## Calculated distance to the site's neighbours and change in volume per atom of silver-doped crystals

The following table holds results for 11 silver-doped crystals, namely their distance to the site's neighbours and change in volume per atom. These were computed with PBEsol in VASP 6.6.1.

| crystal | crystal structure | defect | mean distance to neighbours (Å) | change in volume (%) |
|---|---|---|---|---|
| Li | hcp | Ag-doped, cell of 72 atoms | 2.9046 | -1.391 |
| CdHg2Se3 | P3m1 | Ag-doped, cell of 24 atoms | 2.5754 | -1.377 |
| CdSnP2 | R3m | Ag-doped, cell of 28 atoms | 2.4142 | -1.190 |
| ZnHgS2 | P3m1 | Ag-doped, cell of 36 atoms | 2.4272 | -1.012 |
| InPd | CsCl type | Ag-doped, cell of 32 atoms | 2.8694 | -0.726 |
| ZnAl | WC type | Ag-doped, cell of 36 atoms | 2.8066 | -0.121 |
| Mg3MoN4 | Pmn2_1 | Ag-doped, cell of 32 atoms | 2.2314 | 1.015 |
| CuPd | CsCl type | Ag-doped, cell of 32 atoms | 2.6485 | 1.329 |
| ZnSnN2 | R3m | Ag-doped, cell of 28 atoms | 2.2315 | 1.427 |
| Si3GeO8 | Cmmm | Ag-doped, cell of 48 atoms | 1.9869 | 3.036 |
| MgNi4O8 | R-3m | Ag-doped, cell of 26 atoms | 2.1326 | 4.513 |

Across most of the table, the crystals with a larger change in volume per atom are the ones with a smaller distance to the site's neighbours. Ag-doped CdHg2Se3 and Ag-doped InPd are one counterexample. The change in volume per atom of Ag-doped InPd (-0.726 %) is larger than that of Ag-doped CdHg2Se3 (-1.377 %), but the distance to the site's neighbours of Ag-doped InPd (2.8694 Å) is larger than that of Ag-doped CdHg2Se3 (2.5754 Å). Looking at the distance to the site's neighbours column, Ag-doped Li comes out on top with 2.9046 Å and Ag-doped Si3GeO8 at the bottom with 1.9869 Å.